For 12 crystals that contain oxygen, the mean nearest-neighbour distance, elastic constant C11 and longitudinal speed of sound were calculated with MACE-MPA-0+D3(BJ) using MACE 0.3.16, and the results are collected in the following table. While the other quantities were calculated, the mean atomic mass is obtained simply from the formula.

```
crystal,structure,mean nearest-neighbour distance (Å),C11 (GPa),longitudinal speed of sound (km/s),mean atomic mass (u)
TiPbSeO2,P4/mmm,2.27,240.91,4.91,73.21
Ba2BiSbO6,Fm-3m,2.25,252.33,5.38,70.14
Ba2GdSbO6,Fm-3m,2.23,259.11,5.70,64.97
LiLaSn2O6,Fm-3m,2.18,310.45,6.73,47.93
Sr2HfSnO6,P4/m,2.18,248.74,6.29,56.84
ScInO3,R32,2.11,277.99,6.83,41.55
LaGaO3,cubic perovskite,2.10,325.83,6.77,51.33
ScInO3,R-3,2.09,281.10,6.88,41.55
Sc4ZnCdO8,F-43m,2.08,206.88,7.14,34.69
BaHfSb2O8,P-3m1,1.98,116.94,4.08,57.28
LuAl3O6,R3,1.90,378.81,7.44,35.19
ZnWO4,F-43m,1.83,66.42,4.70,52.20
```

The highest longitudinal speed of sound in the table belongs to LuAl3O6 (7.44 km/s), while BaHfSb2O8 has the lowest (4.08 km/s). Crystals with a higher longitudinal speed of sound tend to have a lower mean atomic mass, although the relation is not strict.

A case that does not fit is that of Ba2GdSbO6 and ZnWO4. The longitudinal speed of sound is 5.70 km/s for Ba2GdSbO6 and 4.70 km/s for ZnWO4, and the mean atomic mass is 64.97 u and 52.20 u, so the crystal with the higher longitudinal speed of sound here has the higher mean atomic mass. Averaged over the 3 crystals that contain barium, the longitudinal speed of sound is 5.05 km/s. For the remaining crystals the mean is 6.41 km/s.

Calculations of this kind do not show whether all of these crystals can be made, and some of them exist only on paper.